# Results for antimony-doped crystals: substitution energy and distance to the site's neighbours

For 6 antimony-doped crystals, the substitution energy and distance to the site's neighbours were calculated with PBEsol using Quantum ESPRESSO, and the table gives the results.

| crystal | crystal structure | defect | substitution energy (eV) | mean distance to neighbours (Å) |
|---|---|---|---|---|
| Ge3Pb | P-4m2 | Sb-doped, cell of 32 atoms | −0.2 | 2.674 |
| NiPt5SiGe3 | Amm2 | Sb-doped, cell of 30 atoms | 0.7 | 2.641 |
| Al3CuAs2Se2 | P-4m2 | Sb-doped, cell of 32 atoms | 0.9 | 2.587 |
| TaAs | I4_1md | Sb-doped, cell of 36 atoms | 1.6 | 2.701 |
| Cd3HgSe2S2 | Pmm2 | Sb-doped, cell of 32 atoms | 1.9 | 2.716 |
| Mg2ZnCdTe4 | P3m1 | Sb-doped, cell of 32 atoms | 2.2 | 3.015 |

At 2.2 eV, the substitution energy of Sb-doped Mg2ZnCdTe4 is the highest in the set, and at −0.2 eV, that of Sb-doped Ge3Pb is the lowest. Crystals with a larger distance to the site's neighbours mostly have a higher substitution energy as well. The tendency fails for Sb-doped Ge3Pb and Sb-doped Al3CuAs2Se2. Although Sb-doped Ge3Pb has the larger distance to the site's neighbours, 2.674 Å against 2.587 Å, its substitution energy of −0.2 eV is lower than the 0.9 eV of Sb-doped Al3CuAs2Se2. All defects are neutral, with energies given for atoms exchanged with the pure elements.